**Crystals that contain tellurium: volume per atom and longitudinal speed of sound**

This record gives calculated volume per atom and longitudinal speed of sound for 13 crystals that contain tellurium. The calculations were run in UPET 0.3.1 with PET-OMAD-S.

```
crystal     structure  volume per atom (Å³)  longitudinal speed of sound (km/s)
ScRh6Te2C2         Pm                  15.1                                4.38
Pb2TeSe        P4/mmm                  31.1                                2.95
ScNbGe2Te8         Cm                  27.6                                2.83
ScCuTe2          R-3m                  23.2                                3.84
Cd6TeSe5           R3                  29.1                                3.43
AuPd2Te6        P-31m                  24.3                                3.56
Cd8TeSe7         C2/m                  23.0                                3.76
GeTe        rock salt                  25.7                                3.83
ZnCd2TeS2        P3m1                  25.7                                3.87
Zn2CdTeSe2       P3m1                  26.1                                3.78
Cd4Te3Se         Amm2                  32.7                                3.24
Zn6Te5S          P31m                  26.4                                3.89
Zn3HgTe4         P3m1                  29.6                                3.32
```

The upper end of the volume per atom range was 32.7 Å³, for Cd4Te3Se. The lower end was 15.1 Å³, for ScRh6Te2C2. Crystals with a larger volume per atom generally had a lower longitudinal speed of sound. Zn6Te5S and Cd8TeSe7 went against this trend. Zn6Te5S had the larger volume per atom of the two (26.4 Å³ against 23.0 Å³), yet its longitudinal speed of sound was higher: 3.89 km/s against 3.76 km/s. The 3 crystals that contain scandium had a mean volume per atom of 22.0 Å³, the others one of 27.4 Å³.